# Crystals of space group R3m: calculated Fermi velocity and density of states near the Fermi level

Listed below are 9 crystals of space group R3m together with their Fermi velocity and density of states near the Fermi level, as calculated with PBE in CP2K 2026.2. These calculations start from structures previously relaxed with PBEsol. Only the mean atomic mass is not a calculated quantity here. It is determined by the chemical formula.

\begin{tabular}{lrrr}
\hline
crystal & mean Fermi velocity (×10⁵ m/s) & DOS within 0.2 eV of the Fermi level (states/eV per atom) & mean atomic mass (u) \\
\hline
HfWSnC & 4.9 & 0.498 & 123 \\
RuPbAs2 & 4.0 & 0.788 & 115 \\
LaLuPCl & 5.3 & 0.359 & 95 \\
BaHfS2 & 1.9 & 0.605 & 95 \\
CdRuAs2 & 3.6 & 0.834 & 91 \\
LuYPCl & 5.2 & 0.365 & 83 \\
CoCu2Ag & 4.6 & 0.612 & 73 \\
Si2GeC & 8.2 & 0.239 & 35 \\
Si3C & 8.0 & 0.215 & 24 \\
\hline
\end{tabular}

There is a general tendency for the density of states near the Fermi level to be lower where the Fermi velocity is higher. A counterexample is provided by RuPbAs2 and BaHfS2. With a Fermi velocity of 4.0 ×10⁵ m/s, RuPbAs2 lies above BaHfS2 at 1.9 ×10⁵ m/s, but its density of states near the Fermi level, at 0.788 states/eV per atom, is higher than the 0.605 states/eV per atom found for BaHfS2.